The values in this table are calculated minimum direct gap and ionisation energy for 10 films that contain aluminium, obtained with HSE06@PBE as implemented in GPAW. The crystal structures were relaxed beforehand with PBE.

| crystal | crystal structure | film | minimum direct gap (eV) | ionisation energy (eV) |
|---|---|---|---|---|
| Al2InSb3(11-20) | P3m1 | 6.7 Å | 0.946 | 5.12 |
| AlGa2SbAs2(100) | Imm2 | 8.4 Å | 1.318 | 5.13 |
| AlIn2As3(100) | I-4m2 | 6.4 Å | 1.417 | 5.35 |
| AlGa4As5(010) | Cm | 8.2 Å | 1.843 | 5.41 |
| Al2AsP(11-20) | R3m | 4.0 Å | 2.971 | 6.29 |
| GaAlN2(11-20) | R3m | 7.9 Å | 3.055 | 6.49 |
| AlBN2(010) | Cm | 6.7 Å | 3.170 | 5.86 |
| Al2O3(10-11) | R-3c | 7.9 Å | 5.551 | 8.73 |
| TaAlO4(110) | C2/m | 10.9 Å | 5.763 | 8.24 |
| KAlF4(100) | I-4m2 | 11.0 Å | 8.366 | 10.68 |

Crystals with a higher ionisation energy mostly have a larger minimum direct gap as well. The tendency does not hold for Al2AsP(11-20) and AlBN2(010). Although the ionisation energy of Al2AsP(11-20), 6.29 eV, is higher than that of AlBN2(010), 5.86 eV, its minimum direct gap of 2.971 eV is smaller than the 3.170 eV of AlBN2(010). Of the crystals, 4 contain arsenic. Their mean minimum direct gap is 1.887 eV, compared with 4.475 eV for the remainder. KAlF4(100) has the largest minimum direct gap, 8.366 eV, while Al2InSb3(11-20) has the smallest, 0.946 eV.